**Survey of gap between filled and empty levels, maximum atomic spin moment, maximum shift of a host atom and defect formation energy across fluorine vacancies**

The table below gives the gap between filled and empty levels, maximum atomic spin moment, maximum shift of a host atom and defect formation energy of 15 fluorine vacancies, calculated with r2SCAN in VASP.

| crystal | crystal structure | defect | gap between filled and empty levels (eV) | max. spin moment of an atom (μB) | max. shift of a host atom (Å) | defect formation energy (eV) |
|---|---|---|---|---|---|---|
| CaF2 | fluorite | F vacancy, cell of 23 atoms | 1.061 | 0.04 | 0.01 | 0.67 |
| BaClF | P4/nmm | F vacancy, cell of 23 atoms | 0.909 | 0.03 | 0.02 | 6.71 |
| LiF | rock salt | F vacancy, cell of 31 atoms | 1.902 | 0.01 | 0.03 | 1.15 |
| BaSr3F8 | Pm-3m | F vacancy, cell of 23 atoms | 0.801 | 0.03 | 0.03 | 6.89 |
| KMgF3 | cubic perovskite | F vacancy, cell of 39 atoms | 1.470 | 0.04 | 0.03 | 7.30 |
| K2NaAlF6 | Fm-3m | F vacancy, cell of 39 atoms | 1.584 | 0.09 | 0.04 | 7.17 |
| H4NF | P6_3mc | F vacancy, cell of 35 atoms | 0.361 | 0.04 | 0.04 | 6.09 |
| ScF3 | ReO3 type | F vacancy, cell of 31 atoms | 0.983 | 0.21 | 0.06 | 1.15 |
| BaLiF3 | cubic perovskite | F vacancy, cell of 39 atoms | 1.020 | 0.03 | 0.07 | 7.04 |
| AlF3 | R-3c | F vacancy, cell of 31 atoms | 1.920 | 0.08 | 0.07 | 2.14 |
| CaCrF4 | I4/mcm | F vacancy, cell of 23 atoms | 1.319 | 4.17 | 0.13 | 6.10 |
| RbCdF3 | cubic perovskite | F vacancy, cell of 39 atoms | 0.314 | 0.10 | 0.15 | 5.41 |
| K2GeF6 | P-3m1 | F vacancy, cell of 26 atoms | 1.572 | 0.34 | 0.17 | 5.31 |
| PbF2 | Pnma | F vacancy (3-fold site), cell of 23 atoms | 0.572 | 0.18 | 0.25 | 1.42 |
| InBF4 | Pnma | F vacancy (site 1 of 3), cell of 23 atoms | 1.372 | 0.22 | 0.75 | 6.11 |

Taken as a whole, the table suggests that a larger maximum shift of a host atom usually accompanies a larger maximum atomic spin moment. One departure from the trend involves the F vacancy in CaF2 and the F vacancy in LiF. The maximum atomic spin moment is 0.04 μB for the F vacancy in CaF2 and 0.01 μB for the F vacancy in LiF, whereas the maximum shift of a host atom is 0.01 Å and 0.03 Å respectively, so the maximum shift of a host atom of the F vacancy in CaF2 is smaller despite its larger maximum atomic spin moment. In terms of maximum shift of a host atom, the F vacancy in InBF4 (0.75 Å) and the F vacancy in CaF2 (0.01 Å) mark the two ends of the range.

Defect energies are given for neutral defects, with atoms exchanged with the pure elements.